### Transverse speed of sound and density of crystals of space group Cc

I calculated the transverse speed of sound and density of 17 crystals of space group Cc with MACE-MPA-0, using MACE, and collected the results in the table below.

```
crystal	transverse speed of sound (km/s)	density (g/cm³)
GeSe4C	1.320	3.871
YMg2NbO6	2.867	3.996
NbSbO5	3.474	5.635
SrGa2O4	2.807	4.561
Nb2AsP	3.728	7.360
Mg2SiGeO6	4.281	3.711
AlInO3	3.078	4.059
Ca2MgS3	2.307	1.949
TiGeN2O	3.067	3.443
YNbMn2O6	2.287	4.529
ScAlInN3	3.377	4.676
ScIn2N3	2.829	5.621
Al2Ga2CO4	3.609	3.757
GaCuHg2Se3S	1.644	6.525
Al3AsP2	3.893	2.804
ThPbI2Br4	1.065	4.912
YNbZn2O6	2.356	5.013
```

The density and the transverse speed of sound appear unrelated in this set of crystals. In this table Mg2SiGeO6 reaches the highest transverse speed of sound, 4.281 km/s, while ThPbI2Br4 has the lowest transverse speed of sound, 1.065 km/s.